## Minimum direct gaps for a set of crystals of four elements

The minimum direct gaps given here for 13 crystals of four elements are calculated values (HSE06, VASP). All crystal structures were relaxed beforehand with r2SCAN. Mean atomic masses were computed from the formula of each crystal and are not results of the calculations.

| crystal | mean atomic mass (u) | minimum direct gap (eV) |
|---|---|---|
| CuAgC4N6 (Amm2) | 25.3 | 3.85 |
| Na2TaNbO6 (R-3) | 41.6 | 3.71 |
| Zn2AlCuS4 (I-42m) | 43.7 | 3.10 |
| CsLuTi2O6 (Amm2) | 50.0 | 4.53 |
| ZnIn2SnO6 (R3) | 51.0 | 3.00 |
| MgCdAsCl (P3m1) | 61.8 | 0.36 |
| Cs2NaSbCl6 (Fm-3m) | 62.3 | 4.08 |
| MgIn4HgS8 (F-43m) | 67.2 | 2.08 |
| TaAlPb2O6 (P4/mmm) | 71.8 | 2.50 |
| BaSrCdP2 (Cmc2_1) | 79.9 | 1.59 |
| Pd2TeSeS2 (Pc) | 80.6 | 1.66 |
| Mg3Pb3Se4S2 (P4mm) | 89.5 | 1.60 |
| ZnHgTeS (P3m1) | 106.4 | 0.59 |

With some exceptions, the crystals with a higher mean atomic mass are those with a smaller minimum direct gap. An exception is Pd2TeSeS2: its mean atomic mass is higher than that of MgCdAsCl (80.6 u against 61.8 u), yet its minimum direct gap is larger (1.66 eV against 0.36 eV).